The elastic constant C44, maximum zone-centre phonon frequency without LO shift, elastic constant C13 and elastic constant C33 below were calculated for 10 crystals that contain tantalum with SevenNet-0, using SevenNet 0.13.0.

| crystal | structure | C44 (GPa) | max. phonon at Γ, no LO shift (cm⁻¹) | C13 (GPa) | C33 (GPa) |
|---|---|---|---|---|---|
| Hf2Ti2TaN5 | R3m | 145 | 560.24 | 251 | 354.1 |
| Ti2Ta2NbIr5 | P4/mmm | 50 | 169.55 | 235 | 344.9 |
| ZrTaCN | R-3m | 110 | 534.29 | 216 | 400.0 |
| TaCo6Mo | P4/mmm | 86 | 219.93 | 207 | 285.8 |
| TaCo2Cu | P4/mmm | 54 | 223.17 | 190 | 308.3 |
| Hf2TaC3 | I4/mmm | 109 | 621.88 | 132 | 588.0 |
| Ti2TaSi2 | P4/mbm | 85 | 412.81 | 122 | 199.2 |
| TaNbAg2O6 | R3 | 15 | 889.12 | 91 | 174.7 |
| Li2Ta2PbO7 | I4/mmm | 69 | 764.92 | 67 | 91.1 |
| Ca2TaSnO6 | P4/mmm | 39 | 686.45 | 62 | 304.2 |

Crystals with a higher maximum zone-centre phonon frequency without LO shift mostly have a lower elastic constant C13. Against this tendency, the maximum zone-centre phonon frequency without LO shift of Hf2Ti2TaN5 exceeds that of TaCo6Mo (560.24 cm⁻¹ against 219.93 cm⁻¹), while its elastic constant C13 is higher: 251 GPa against 207 GPa.